# Crystals of space group R-3m, calculated density and volume per atom

This page collects calculated density and volume per atom for 10 crystals of space group R-3m. The calculations used PBE in the unnamed code. The mean atomic mass is not a calculated result. It follows from the formula.

```
crystal	density (g/cm³)	volume per atom (Å³)	mean atomic mass (u)
Na2H3	1.4	11.24	9.80
CaC6	2.5	10.52	16.02
Al2Ga3N5	6.0	9.20	33.32
BiO5	5.4	14.89	48.16
Se3S2	4.9	20.50	60.21
Hf3Ti2N5	10.6	10.95	70.12
Rb2BrCl	2.9	40.31	71.57
ScGaTe3	4.8	34.31	99.50
BiSb4	7.4	31.09	139.20
Pd2Bi2Te	9.8	25.66	151.68
```

Where the mean atomic mass is higher, the volume per atom is usually larger too. Pd2Bi2Te breaks the pattern when set beside Rb2BrCl. Its mean atomic mass is higher (151.68 u against 71.57 u). Its volume per atom, however, is smaller (25.66 Å³ against 40.31 Å³). Likewise, Al2Ga3N5 and Na2H3 do not follow the tendency. The mean atomic mass is higher for Al2Ga3N5 (33.32 u) than for Na2H3 (9.80 u). The volume per atom of Al2Ga3N5 is nonetheless smaller (9.20 Å³ vs. 11.24 Å³). The largest volume per atom in the table belongs to Rb2BrCl, at 40.31 Å³. The smallest belongs to Al2Ga3N5, at 9.20 Å³.